### Table of crystals with the cubic Laves structure with product of resistivity and mean free path, density, elastic constant C12 and Drude plasma energy

Below are product of resistivity and mean free path, density, elastic constant C12 and Drude plasma energy for 14 crystals with the cubic Laves structure. All numbers come from our own PBEsol calculations in the unnamed code.

| crystal | resistivity × mean free path (×10⁻¹⁶ Ω m²) | density (g/cm³) | C12 (GPa) | Drude plasma energy (eV) |
|---|---|---|---|---|
| LaMg2 | 15.472 | 3.8 | 25.8 | 3.512 |
| SrAl2 | 12.969 | 3.4 | 26.7 | 5.185 |
| LaAl2 | 15.721 | 4.9 | 34.4 | 3.726 |
| YAl2 | 17.404 | 4.0 | 35.4 | 3.500 |
| LuAl2 | 13.940 | 6.7 | 38.2 | 4.160 |
| ZrZn2 | 9.692 | 7.6 | 78.9 | 4.048 |
| HfZn2 | 9.342 | 10.9 | 83.3 | 3.936 |
| NbZn2 | 17.250 | 8.6 | 91.5 | 3.662 |
| ZrV2 | 7.608 | 6.7 | 139.1 | 4.197 |
| TaNb2 | 12.796 | 11.2 | 148.3 | 4.365 |
| HfMo2 | 11.459 | 11.7 | 170.0 | 5.186 |
| MgRu2 | 8.372 | 8.0 | 171.1 | 4.828 |
| HfW2 | 14.578 | 16.9 | 177.5 | 4.738 |
| V2W | 11.882 | 11.4 | 179.4 | 4.479 |

The table shows the elastic constant C12 mostly following the density: higher density, higher elastic constant C12. Not every pair follows the pattern. For HfZn2 and ZrV2, the densities are 10.9 g/cm³ and 6.7 g/cm³, so HfZn2 has the higher density, yet the elastic constants C12 are 83.3 GPa and 139.1 GPa, and the elastic constant C12 of HfZn2 is the lower one. One more counterexample comes from TaNb2 and MgRu2. For density, we get 11.2 g/cm³ for TaNb2 and 8.0 g/cm³ for MgRu2. For elastic constant C12, we get 148.3 GPa for TaNb2 and 171.1 GPa for MgRu2. So TaNb2 has the higher density but the lower elastic constant C12. The 4 crystals that contain aluminium have a mean elastic constant C12 of 33.7 GPa. The others average 126.5 GPa. For the elastic constant C12, V2W leads the table with 179.4 GPa, and LaMg2 comes last with 25.8 GPa.